# On the mean nearest-neighbour distance and density of crystals that contain germanium

We calculated the mean nearest-neighbour distance and density of 16 crystals that contain germanium with r2SCAN, running GPAW, and the values are set out in the table below. Unlike the other columns, the mean atomic mass was not calculated but taken from the chemical formula.

```json
[
  {"crystal": "GeC3 (P-4m2)", "mean nearest-neighbour distance (Å)": 1.7238, "mean atomic mass (u)": 27.17, "density (g/cm³)": 5.233},
  {"crystal": "GeO2 (I4_1/amd)", "mean nearest-neighbour distance (Å)": 1.8718, "mean atomic mass (u)": 34.88, "density (g/cm³)": 5.578},
  {"crystal": "Si8GeSnC6 (Pm)", "mean nearest-neighbour distance (Å)": 1.9648, "mean atomic mass (u)": 30.51, "density (g/cm³)": 3.952},
  {"crystal": "Co2Ge (P6_3/mmc)", "mean nearest-neighbour distance (Å)": 2.3492, "mean atomic mass (u)": 63.50, "density (g/cm³)": 9.411},
  {"crystal": "HfCoSi2Ge2 (R3m)", "mean nearest-neighbour distance (Å)": 2.3889, "mean atomic mass (u)": 73.14, "density (g/cm³)": 7.534},
  {"crystal": "ZrCoSi2Ge2 (R3m)", "mean nearest-neighbour distance (Å)": 2.3941, "mean atomic mass (u)": 58.60, "density (g/cm³)": 5.962},
  {"crystal": "Ga4GeSb2Te (Fmm2)", "mean nearest-neighbour distance (Å)": 2.5356, "mean atomic mass (u)": 90.33, "density (g/cm³)": 5.430},
  {"crystal": "V2Mo2Si5Ge3 (Amm2)", "mean nearest-neighbour distance (Å)": 2.5866, "mean atomic mass (u)": 54.34, "density (g/cm³)": 6.579},
  {"crystal": "ZnCdCu4Ge2Te8 (C2)", "mean nearest-neighbour distance (Å)": 2.5890, "mean atomic mass (u)": 99.88, "density (g/cm³)": 5.957},
  {"crystal": "TiTaSiGe (Pmmm)", "mean nearest-neighbour distance (Å)": 2.5891, "mean atomic mass (u)": 82.38, "density (g/cm³)": 8.697},
  {"crystal": "TaVGe4 (Pmc2_1)", "mean nearest-neighbour distance (Å)": 2.5917, "mean atomic mass (u)": 87.07, "density (g/cm³)": 9.004},
  {"crystal": "Cd2Cu3AgGe2Te8 (C2)", "mean nearest-neighbour distance (Å)": 2.6184, "mean atomic mass (u)": 105.59, "density (g/cm³)": 5.971},
  {"crystal": "BaAlGeF (P4/nmm)", "mean nearest-neighbour distance (Å)": 2.6288, "mean atomic mass (u)": 63.98, "density (g/cm³)": 4.763},
  {"crystal": "GeSn (zinc blende)", "mean nearest-neighbour distance (Å)": 2.6497, "mean atomic mass (u)": 95.67, "density (g/cm³)": 5.547},
  {"crystal": "GeSn3 (Cc)", "mean nearest-neighbour distance (Å)": 2.6672, "mean atomic mass (u)": 107.19, "density (g/cm³)": 6.138},
  {"crystal": "PtGe2 (P6/mmm)", "mean nearest-neighbour distance (Å)": 2.6928, "mean atomic mass (u)": 113.45, "density (g/cm³)": 11.147}
]
```

Among the crystals of the table, PtGe2 had the largest mean nearest-neighbour distance, at 2.6928 Å, and GeC3 the smallest, at 1.7238 Å. In most cases, a crystal with a larger mean nearest-neighbour distance than another also had a higher mean atomic mass. An exception was found in BaAlGeF and Ga4GeSb2Te. Although the mean nearest-neighbour distance was larger for BaAlGeF (2.6288 Å) than for Ga4GeSb2Te (2.5356 Å), the mean atomic mass of BaAlGeF was lower: 63.98 u against 90.33 u. A further exception was V2Mo2Si5Ge3. Its mean nearest-neighbour distance (2.5866 Å) was larger than that of HfCoSi2Ge2 (2.3889 Å), yet its mean atomic mass (54.34 u) was lower than the 73.14 u found for HfCoSi2Ge2. Although V2Mo2Si5Ge3 and Cd2Cu3AgGe2Te8 hardly differed in mean nearest-neighbour distance (2.5866 Å against 2.6184 Å), they differed clearly in mean atomic mass, which was 54.34 u for V2Mo2Si5Ge3 and 105.59 u for Cd2Cu3AgGe2Te8.

Not all of these crystals were necessarily possible to make. The calculations did not decide this, and some existed only on paper.